The surface energy and minimum direct gap tabulated here were calculated for 11 films that contain phosphorus. The calculations used PBEsol and were run in the unnamed plane-wave code.

| crystal | crystal structure | film | surface energy (J/m²) | minimum direct gap (eV) |
|---|---|---|---|---|
| Sr2Au2AsP(11-20) | P-6m2 | 4.4 Å | 0.885 | 0.815 |
| Ga5InP6(010) | Cm | 17.5 Å | 0.851 | 1.355 |
| AlGa2In3P6(100) | C2 | 6.0 Å | 0.793 | 0.719 |
| Al2GaIn2P5(11-20) | R3m | 8.0 Å | 0.775 | 1.545 |
| Al2In2P3N(11-20) | P3m1 | 7.7 Å | 0.690 | 1.182 |
| AlIn2SbP2(100) | Imm2 | 10.5 Å | 0.594 | 0.946 |
| Ga3InSb2AsP(010) | Cm | 10.5 Å | 0.540 | 0.768 |
| In5Sb2AsP2(11-20) | R3m | 6.5 Å | 0.512 | 0.528 |
| In5Sb2P3(100) | Imm2 | 4.3 Å | 0.453 | 1.452 |
| In5Bi2P3(100) | I-4m2 | 8.8 Å | 0.430 | 0.152 |
| Ga3Bi2P(100) | Imm2 | 4.2 Å | 0.387 | 1.254 |

The highest surface energy in the table belongs to Sr2Au2AsP(11-20) (0.885 J/m²). The lowest surface energy belongs to Ga3Bi2P(100) (0.387 J/m²). No clear relationship between the surface energy and the minimum direct gap emerges from this table. The 4 crystals that contain antimony have a mean surface energy of 0.525 J/m², against 0.687 J/m² for the rest.